Calculated Grüneisen parameter, linear thermal expansion coefficient at 300 K and basal-plane phonon-limited electron mobility at 300 K of crystals of two elements

The table lists the Grüneisen parameter, linear thermal expansion coefficient at 300 K and basal-plane phonon-limited electron mobility at 300 K of 13 crystals of two elements, which we calculate with PBEsol in Quantum ESPRESSO. For the mobility, the bands were fitted to HSE06 in VASP, and the electron–phonon couplings come from a GGA in Quantum ESPRESSO.

```
crystal  structure  Grüneisen parameter at 300 K  linear thermal expansion at 300 K (×10⁻⁶/K)  basal-plane phonon-limited electron mobility at 300 K (cm²/(V s))
SiC       wurtzite                          0.69                                          2.3                                                             1303.2
SiC          P-6m2                          0.58                                          2.1                                                              917.4
AlN       wurtzite                          0.75                                          3.0                                                              917.2
ZnSe      wurtzite                          0.78                                          7.0                                                              765.0
BeO       wurtzite                          0.92                                          4.3                                                              457.4
BeO       P4_2/mnm                          0.88                                          4.3                                                              423.6
GeO2      I4_1/amd                          0.88                                          4.5                                                              367.7
Al4C3         R-3m                          1.19                                          5.8                                                              310.2
AlAs      wurtzite                          0.49                                          3.6                                                              182.5
GaP       wurtzite                          0.67                                          4.7                                                              170.1
SiS2         I-42d                          0.50                                         10.2                                                              114.5
Al2Os       I4/mmm                          1.67                                          7.2                                                               99.1
BaS3       P-42_1m                          1.55                                         20.1                                                               34.4
```

SiC (wurtzite) has the highest basal-plane phonon-limited electron mobility at 300 K in the table (1303.2 cm²/(V s)), and BaS3 has the lowest basal-plane phonon-limited electron mobility at 300 K (34.4 cm²/(V s)). Crystals with a larger linear thermal expansion coefficient at 300 K mostly have a lower basal-plane phonon-limited electron mobility at 300 K. A comparison of ZnSe and AlAs runs against this tendency. ZnSe has the larger linear thermal expansion coefficient at 300 K of the two (7.0 ×10⁻⁶/K against 3.6 ×10⁻⁶/K), while its basal-plane phonon-limited electron mobility at 300 K (765.0 cm²/(V s)) is higher than that of AlAs (182.5 cm²/(V s)). The mean basal-plane phonon-limited electron mobility at 300 K is 843.6 cm²/(V s) among the 3 crystals that contain carbon and 353.1 cm²/(V s) among the others.